## Results for crystals of space group Cmmm: density and volume per atom

Using the unnamed code with r2SCAN+D3(BJ), we computed density and volume per atom for 9 crystals of space group Cmmm. The values follow. Only the mean atomic mass is not a calculated quantity, as it is set by the formula.

| crystal | density (g/cm³) | volume per atom (Å³) | mean atomic mass (u) |
|---|---|---|---|
| BaSrO4 | 5.3 | 15.2 | 48 |
| IrRuO4 | 9.5 | 10.4 | 60 |
| ZrGeO4 | 5.7 | 11.0 | 38 |
| TiGeO4 | 5.2 | 9.8 | 31 |
| NbMo | 9.6 | 16.4 | 94 |
| Ga2CdSb2 | 6.9 | 23.9 | 99 |
| ZrSiO4 | 5.0 | 10.2 | 31 |
| HfGeO4 | 8.0 | 10.9 | 53 |
| AuBiCl4 | 5.3 | 28.6 | 91 |

Of all entries, NbMo has the highest density, at 9.6 g/cm³, and ZrSiO4 the lowest, at 5.0 g/cm³. Where the mean atomic mass is higher, the density is usually higher too. One case against the tendency is Ga2CdSb2 versus IrRuO4: mean atomic mass 99 u against 60 u, but density 6.9 g/cm³ against 9.5 g/cm³, so the density of Ga2CdSb2 is lower. A larger volume per atom, 23.9 Å³ against 10.4 Å³, makes Ga2CdSb2 less dense than IrRuO4, even though its atoms are heavier. In the series TiGeO4 5.2 g/cm³, ZrGeO4 5.7 g/cm³, HfGeO4 8.0 g/cm³, the density increases with each step down the group.